Here we have 15 crystals that contain aluminium. For each one the table gives the effective electron mass and band gap. These are calculated values, from optB88-vdW runs in CP2K. Before these calculations, each structure was relaxed with PBEsol.

```json
[
  {"crystal": "Sc2AlN3", "structure": "I4/mmm", "electron mass (mₑ)": 0.2, "band gap (eV)": 0.30},
  {"crystal": "AlGa4As3P2", "structure": "R3m", "electron mass (mₑ)": 0.1, "band gap (eV)": 0.81},
  {"crystal": "YAlGa2N4", "structure": "R3m", "electron mass (mₑ)": 0.3, "band gap (eV)": 0.87},
  {"crystal": "Al5Sb3As2", "structure": "I-4m2", "electron mass (mₑ)": 0.1, "band gap (eV)": 0.92},
  {"crystal": "Al5InSb6", "structure": "P31m", "electron mass (mₑ)": 0.2, "band gap (eV)": 0.98},
  {"crystal": "Al2In3BN6", "structure": "Cm", "electron mass (mₑ)": 0.2, "band gap (eV)": 1.02},
  {"crystal": "GaAlAs2", "structure": "P-4m2", "electron mass (mₑ)": 0.1, "band gap (eV)": 1.04},
  {"crystal": "Sc2AlIn2N5", "structure": "Imm2", "electron mass (mₑ)": 0.4, "band gap (eV)": 1.49},
  {"crystal": "Al3AsP2", "structure": "P3m1", "electron mass (mₑ)": 0.3, "band gap (eV)": 1.51},
  {"crystal": "Li2AlGaTe4", "structure": "I-4", "electron mass (mₑ)": 0.4, "band gap (eV)": 1.85},
  {"crystal": "Sc3Al2BN6", "structure": "Cm", "electron mass (mₑ)": 0.9, "band gap (eV)": 2.25},
  {"crystal": "Al3PN2", "structure": "Cmc2_1", "electron mass (mₑ)": 0.4, "band gap (eV)": 2.63},
  {"crystal": "Al5InN6", "structure": "P31m", "electron mass (mₑ)": 0.3, "band gap (eV)": 3.19},
  {"crystal": "Al6GaBN8", "structure": "Pm", "electron mass (mₑ)": 0.3, "band gap (eV)": 3.89},
  {"crystal": "KAlSiO4", "structure": "P6_3", "electron mass (mₑ)": 0.5, "band gap (eV)": 4.50}
]
```

The band gap and the effective electron mass tend to rise together in this table. A crystal with a larger band gap will most often have a larger effective electron mass. A few may break the pattern. The trend does not hold for every pair. Compare GaAlAs2 with YAlGa2N4. The band gap of GaAlAs2 is 1.04 eV, that of YAlGa2N4 is 0.87 eV. But the effective electron mass of GaAlAs2 is smaller, at 0.1 mₑ against 0.3 mₑ. In this set, KAlSiO4 has the largest band gap: 4.50 eV. Sc2AlN3 lies at the other end, with 0.30 eV.